## Results for crystals of space group P6_3/mmc: transverse speed of sound and elastic constant C44

We calculate the transverse speed of sound and elastic constant C44 of 6 crystals of space group P6_3/mmc with PBEsol in the unnamed plane-wave code, and the table below gives the results.

```
crystal	transverse speed of sound (km/s)	C44 (GPa)
ZrHfN2	4.216	190.6
Ta2Al3C4	4.350	176.8
Ge	2.969	37.5
BaAgAs	2.220	29.6
CaCd2	2.203	27.2
Au	1.176	19.4
```

ZrHfN2 has the highest elastic constant C44 in the table, 190.6 GPa, and Au has the lowest elastic constant C44, 19.4 GPa. As a tendency, the table pairs a higher elastic constant C44 with a higher transverse speed of sound. The tendency does not hold for ZrHfN2 and Ta2Al3C4. Although ZrHfN2 has the higher elastic constant C44 of the two, 190.6 GPa against 176.8 GPa, its transverse speed of sound of 4.216 km/s is lower than the 4.350 km/s of Ta2Al3C4.